Calculated effective hole mass and electronic permittivity of crystals of four elements

We calculated the effective hole mass and electronic permittivity of 13 crystals of four elements using r2SCAN+D3(BJ) as implemented in the unnamed plane-wave code, and the results are collected in the following table.

<table>
<tr><th>crystal</th><th>hole mass (mₑ)</th><th>electronic relative permittivity</th></tr>
<tr><td>MgGeAsP (I2_12_12_1)</td><td>0.26</td><td>9.1</td></tr>
<tr><td>YScAlN3 (P3m1)</td><td>0.43</td><td>8.1</td></tr>
<tr><td>Al2GaInN4 (P-42m)</td><td>0.53</td><td>5.2</td></tr>
<tr><td>Zn2AlAgS4 (I-42m)</td><td>0.70</td><td>5.4</td></tr>
<tr><td>AlGaAg2O4 (P-3m1)</td><td>1.00</td><td>5.4</td></tr>
<tr><td>ZnAg2SiS4 (Pmn2_1)</td><td>1.01</td><td>5.9</td></tr>
<tr><td>Sc2CuAgS4 (I-42m)</td><td>1.28</td><td>6.8</td></tr>
<tr><td>Mg2TiSnO6 (R3)</td><td>1.69</td><td>4.0</td></tr>
<tr><td>Ca2AlAgS4 (I-42m)</td><td>1.82</td><td>4.3</td></tr>
<tr><td>Sc3Ga2InN6 (R3)</td><td>2.16</td><td>6.2</td></tr>
<tr><td>SrPtTeO6 (P312)</td><td>3.10</td><td>4.1</td></tr>
<tr><td>As2TeH4C (P2_1/c)</td><td>3.76</td><td>4.2</td></tr>
<tr><td>CaBiAsO6 (P312)</td><td>3.82</td><td>4.0</td></tr>
</table>

In general, a larger effective hole mass goes along with a lower electronic permittivity in this set. Not all pairs follow the trend. For Sc2CuAgS4, the effective hole mass is larger than for Al2GaInN4 (1.28 mₑ against 0.53 mₑ), while the electronic permittivity of Sc2CuAgS4 (6.8) is higher than that of Al2GaInN4 (5.2). Among the crystals in the table, CaBiAsO6 has the largest effective hole mass (3.82 mₑ), whereas MgGeAsP has the smallest (0.26 mₑ).